# Table of minimum optical phonon frequency and maximum zone-centre phonon frequency without LO shift for crystals of space group I-4

For 14 crystals of space group I-4, the minimum optical phonon frequency and maximum zone-centre phonon frequency without LO shift were calculated with PET-OMat-S in UPET. The results are listed in the table below.

| crystal | min. optical phonon at Γ (cm⁻¹) | max. phonon at Γ, no LO shift (cm⁻¹) |
|---|---|---|
| KGe2BiP4 | -39.8 | 377.9 |
| LiGe2BiP4 | 56.5 | 367.5 |
| MgGa2GeN4 | 196.9 | 666.8 |
| Cu2GePbSe4 | 25.6 | 220.3 |
| NaGa2AgTe4 | 25.1 | 195.1 |
| AlGaCu2S4 | 76.2 | 418.9 |
| CaLa4ZnSe8 | -26.4 | 191.9 |
| ZnSi2GeN4 | 153.6 | 860.3 |
| TiZnCu2S4 | 72.7 | 390.0 |
| AlGaAu2S4 | -33.2 | 408.3 |
| NaGe2BiP4 | 74.6 | 367.0 |
| BaCuSnTe4 | -42.1 | 177.3 |
| AlCuSiSe4 | 71.9 | 400.8 |
| GeSnSe4 | 42.0 | 269.3 |

No crystal in the table exceeds the minimum optical phonon frequency of MgGa2GeN4, which is 196.9 cm⁻¹, and none falls below that of BaCuSnTe4, which is -42.1 cm⁻¹. In most of the table, where the minimum optical phonon frequency is higher, the maximum zone-centre phonon frequency without LO shift is higher as well. The tendency does not hold for NaGe2BiP4 and AlGaAu2S4. The minimum optical phonon frequency of NaGe2BiP4, 74.6 cm⁻¹, is higher than that of AlGaAu2S4, -33.2 cm⁻¹, but its maximum zone-centre phonon frequency without LO shift, 367.0 cm⁻¹, is lower than the 408.3 cm⁻¹ of AlGaAu2S4. The members of the series LiGe2BiP4 56.5 cm⁻¹, NaGe2BiP4 74.6 cm⁻¹, KGe2BiP4 -39.8 cm⁻¹ differ in a single element, taken from successive periods of one group. Their minimum optical phonon frequencies go up at some steps and down at others. In the table, a negative frequency denotes an imaginary frequency. An imaginary frequency shows that the structure is not stable in this form.